Here we consider 8 single layers that contain nitrogen and report their band gap, ionisation energy and electron affinity, which were calculated at the r2SCAN level with the unnamed code.

```
crystal  band gap (eV)  ionisation energy (eV)  electron affinity (eV)
Ge2BrN             1.1                   5.288                   4.176
Pb2BrN             1.3                   5.989                   4.714
GaN                2.7                   5.525                   2.775
Ga3AlN4            3.0                   5.526                   2.530
GaAlN2             3.2                   5.529                   2.337
GaAl3N4            3.3                   5.536                   2.192
AlN                3.5                   5.550                   2.088
BN                 5.2                   6.039                   0.808
```

In terms of band gap, the table spans from Ge2BrN, at 1.1 eV, up to BN, at 5.2 eV. The band gap and the electron affinity broadly move in opposite directions: where the band gap is larger, the electron affinity is usually smaller. An example of an exception is provided by Pb2BrN and Ge2BrN. The band gap is larger for Pb2BrN (1.3 eV) than for Ge2BrN (1.1 eV), but the electron affinity is larger for Pb2BrN, at 4.714 eV against 4.176 eV.